Each row of the table is one of 6 crystals that contain tellurium, and the columns give the transverse speed of sound, longitudinal speed of sound and Young's modulus. These values were obtained by calculation with PET-MAD-S 1.6 in UPET.

```
crystal     structure  transverse speed of sound (km/s)  longitudinal speed of sound (km/s)  Young's modulus (GPa)
CdHgTeSe          R3m                             1.360                                2.96                  33.77
CdHgTeS           R3m                             1.515                                3.19                  40.22
Sn5PbTe6         C2/m                             1.767                                3.15                  52.09
Ga4Te2Se3S         Cm                             2.026                                3.35                  47.12
Ir3Te5Se           Cm                             2.156                                3.87                 120.06
Mg5TeS4           R3m                             2.763                                5.54                  51.89
```

Scanning the Young's modulus column, you will find the largest value for Ir3Te5Se, at 120.06 GPa, and the smallest for CdHgTeSe, at 33.77 GPa. As a rough rule, crystals with a higher transverse speed of sound also tend to have a higher Young's modulus. Ga4Te2Se3S and Sn5PbTe6 run against this tendency. Ga4Te2Se3S has the higher transverse speed of sound of the two (2.026 km/s and 1.767 km/s), while its Young's modulus is lower (47.12 GPa and 52.09 GPa).